# Crystals that contain zirconium: calculated maximum zone-centre phonon frequency without LO shift, density and mean nearest-neighbour distance

The maximum zone-centre phonon frequency without LO shift, density and mean nearest-neighbour distance given here for 19 crystals that contain zirconium are results of MACE-MPA-0 calculations run in MACE.

```
crystal,structure,"max. phonon at Γ, no LO shift (cm⁻¹)",density (g/cm³),mean nearest-neighbour distance (Å)
ZrRu,CsCl type,162.3,9.07,2.8384
ZrAu4S4,I-42m,288.0,8.05,2.5335
ZrTa2Si6,C222,379.9,7.64,2.5901
ZrZn2In,P4/mmm,196.7,7.58,2.9562
Zr3Nb2Cr3N8,Pm,499.9,7.17,2.1393
ZrHf2NbSe8,P-4m2,204.2,6.92,2.6795
Zr2HfTiSe8,Pmm2,197.5,6.34,2.7298
SrZrAl4Pd4,P4mm,360.8,6.32,2.6177
ZrTiSi2Ge2,C2,313.8,5.84,2.6564
ZrTi4N5,R-3m,559.6,5.81,2.1422
ZrNiO3,R-3,622.6,5.56,2.0635
ZrAg2WS6,R3,413.2,5.49,2.4227
SrZrTi2O6,P4/mmm,764.2,5.20,2.0866
BaCaZr2O6,Amm2,757.5,5.02,2.1759
ZrSi2GeO8,Pm,856.5,4.98,1.8494
ZrPbS3,P4mm,397.4,4.87,2.5333
Zr2HfVS8,P-4m2,322.7,4.69,2.5530
ZrHfTi2S8,Pm,324.8,4.46,2.5092
Mg2ZrO4,spinel,689.0,4.08,2.0343
```

The mean nearest-neighbour distance tends to fall as the maximum zone-centre phonon frequency without LO shift rises across the table. An exception appears when SrZrAl4Pd4 is compared with ZrAu4S4. With a maximum zone-centre phonon frequency without LO shift of 360.8 cm⁻¹ against 288.0 cm⁻¹, SrZrAl4Pd4 has the higher maximum zone-centre phonon frequency without LO shift, while its mean nearest-neighbour distance (2.6177 Å) is larger than that of ZrAu4S4 (2.5335 Å). The tendency likewise fails for ZrTa2Si6 and ZrHfTi2S8. With 379.9 cm⁻¹, ZrTa2Si6 exceeds ZrHfTi2S8 (324.8 cm⁻¹) in maximum zone-centre phonon frequency without LO shift, yet the mean nearest-neighbour distance of ZrTa2Si6 (2.5901 Å) is larger than that of ZrHfTi2S8 (2.5092 Å).